## Values of linear thermal expansion coefficient at 300 K, transverse speed of sound and isotopically pure lattice thermal conductivity at 300 K calculated for crystals of three elements

For 16 crystals of three elements, the linear thermal expansion coefficient at 300 K, transverse speed of sound and isotopically pure lattice thermal conductivity at 300 K given below were calculated with PBEsol in VASP.

| crystal | structure | linear thermal expansion at 300 K (×10⁻⁶/K) | transverse speed of sound (km/s) | lattice thermal conductivity at 300 K, single isotopes (W/(m K)) |
|---|---|---|---|---|
| ScAuGe | half-Heusler | 10 | 2.3 | 15.0 |
| Al3InSb4 | P-43m | 4 | 2.4 | 16.8 |
| ZrPtGe | half-Heusler | 7 | 2.5 | 16.0 |
| Sr2BrN | R-3m | 16 | 2.5 | 3.3 |
| Ga3SbAs2 | I-4m2 | 6 | 2.6 | 20.5 |
| Sr3BiN | Pm-3m | 13 | 2.6 | 2.7 |
| ZrPdSn | half-Heusler | 8 | 2.7 | 16.5 |
| NaLi7Se4 | P-43m | 24 | 2.8 | 4.5 |
| SiGeO4 | I-4 | 6 | 2.8 | 12.5 |
| NaZnP | P4/nmm | 21 | 2.8 | 3.3 |
| ZrPdSi | half-Heusler | 7 | 3.0 | 26.8 |
| SrZn2P2 | P-3m1 | 13 | 3.1 | 9.2 |
| CdGeN2 | R-3m | 11 | 3.2 | 7.5 |
| Lu2Si2O7 | C2/m | 1 | 3.2 | 9.1 |
| Y2SO2 | P-3m1 | 8 | 3.7 | 15.6 |
| Si4GeC3 | P-43m | 3 | 5.4 | 80.8 |

Among these crystals, the isotopically pure lattice thermal conductivity at 300 K is highest for Si4GeC3 (80.8 W/(m K)) and lowest for Sr3BiN (2.7 W/(m K)). The isotopically pure lattice thermal conductivity at 300 K broadly decreases as the linear thermal expansion coefficient at 300 K increases across the table. The trend does not hold for ZrPdSn relative to Lu2Si2O7. The linear thermal expansion coefficient at 300 K is larger for ZrPdSn (8 ×10⁻⁶/K) than for Lu2Si2O7 (1 ×10⁻⁶/K), while the isotopically pure lattice thermal conductivity at 300 K is higher for ZrPdSn (16.5 W/(m K)) than for Lu2Si2O7 (9.1 W/(m K)).